Below are the maximum shift of a host atom, defect formation energy and outward shift of the neighbours of 7 silicon vacancies. All values come from calculations with PET-OMAD-S in UPET.

\begin{tabular}{lrrrrr}
\hline
crystal & crystal structure & defect & max. shift of a host atom (Å) & defect formation energy (eV) & mean outward shift of neighbours (Å) \\
\hline
SiC & R3m & Si vacancy (site 3 of 5), cell of 39 atoms & 0.2 & 7.05 & 0.2 \\
Ti2Si3Ge & C2 & Si vacancy (next to 5 Si and 5 Ti), cell of 35 atoms & 0.1 & 2.44 & 0.0 \\
W3MoSi8 & Immm & Si vacancy (site 3 of 3), cell of 35 atoms & 0.1 & 2.16 & 0.0 \\
LaPt3Si & P4mm & Si vacancy, cell of 29 atoms & 0.1 & 2.74 & -0.1 \\
SiGe & P3m1 & Si vacancy (site 2 of 4), cell of 31 atoms & 0.6 & 2.53 & -0.3 \\
Si7Ge & I-42m & Si vacancy (site 1 of 3), cell of 31 atoms & 0.3 & 3.28 & -0.3 \\
Si2Te & – & Si vacancy (next to 4 Si), sheet, cell of 23 atoms & 1.2 & 2.11 & -0.4 \\
\hline
\end{tabular}

In general, a larger outward shift of the neighbours goes with a smaller maximum shift of a host atom in this table. With an outward shift of the neighbours of 0.2 Å, the Si vacancy in SiC exceeds the Si vacancy in LaPt3Si (-0.1 Å) in this respect, yet the maximum shift of a host atom of the Si vacancy in SiC, 0.2 Å, is larger than that of the Si vacancy in LaPt3Si, 0.1 Å. For the defects, which are neutral, the energies assume that atoms are exchanged with the pure elements.